Using PySCF with PBE, we calculated the work function, density of states near the Fermi level and surface energy of 10 films that contain tungsten, and the results are collected in the table.

```
crystal      crystal structure    film  work function (eV)  DOS within 0.2 eV of the Fermi level (states/eV per atom)  surface energy (J/m²)
WMo(100)                  Cmmm   7.9 Å               3.804                                                        1.3                   3.73
WMo3(110)               P4/mmm   9.0 Å               4.798                                                        0.9                   3.02
IrW(001)                  Pmma   9.7 Å               5.202                                                        0.8                   2.62
TaW(110)             CsCl type   9.2 Å               4.887                                                        0.8                   2.93
NbW(010)                  Cmmm  13.7 Å               4.710                                                        0.8                   2.63
WGe2(001)               I4/mmm   8.3 Å               4.321                                                        0.7                   1.40
WSiGe(001)                Cmcm   7.0 Å               4.390                                                        0.6                   1.85
WP(100)                   Pnma   8.6 Å               5.103                                                        0.6                   2.28
WMoSi4(110)             P4/mmm   9.1 Å               4.359                                                        0.5                   2.26
WP2(010)                Cmc2_1  11.2 Å               4.968                                                        0.4                   1.43
```

Values of work function range from 3.804 eV for WMo(100) up to 5.202 eV for IrW(001). Sorted by work function, the crystals fall in no recognizable order of density of states near the Fermi level.